Table of volume per atom and density for crystals that contain indium

Using VASP 6.6.1 and RPBE, we calculated the volume per atom and density of 15 crystals that contain indium, and the table that follows lists them for each crystal.

```
crystal             volume per atom (Å³)  density (g/cm³)
ScAl2InN4 (R3m)                   10.581              5.3
Co3InN (Pm-3m)                    11.697              8.7
InCu (CsCl type)                  18.675              7.9
Al3In (I4/mmm)                    19.715              4.1
In2PN (P-4m2)                     21.427              5.3
Al5InP6 (P31m)                    22.087              2.7
AlGaInP3 (P3m1)                   23.188              3.6
GaInSe2 (P4/mmm)                  24.694              5.8
AlInAsP (Pmm2)                    25.458              4.0
AlInAs2 (P-4m2)                   27.056              4.5
AlInAs2 (R3m)                     27.141              4.5
Al2GaInSb4 (P-4m2)                32.572              4.6
La3In (Cu3Au type)                34.073              6.5
In2SbAs (R3m)                     34.219              5.2
GaInSb2 (R3m)                     34.457              5.2
```

As for the density, the two ends of the range are marked by Co3InN with 8.7 g/cm³ and by Al5InP6 with 2.7 g/cm³. If you compare the volume per atom with the density, you will not find a consistent pattern in this table. Density is the mean atomic mass divided by the volume per atom. With the mass in u and the volume in Å³, multiplying the quotient by 1.6605 gives the density in g/cm³.

Keep in mind that RPBE usually gives slightly larger volumes than measured, and therefore slightly too low densities. These results do not establish that every crystal listed can be made, and some of them exist only on paper.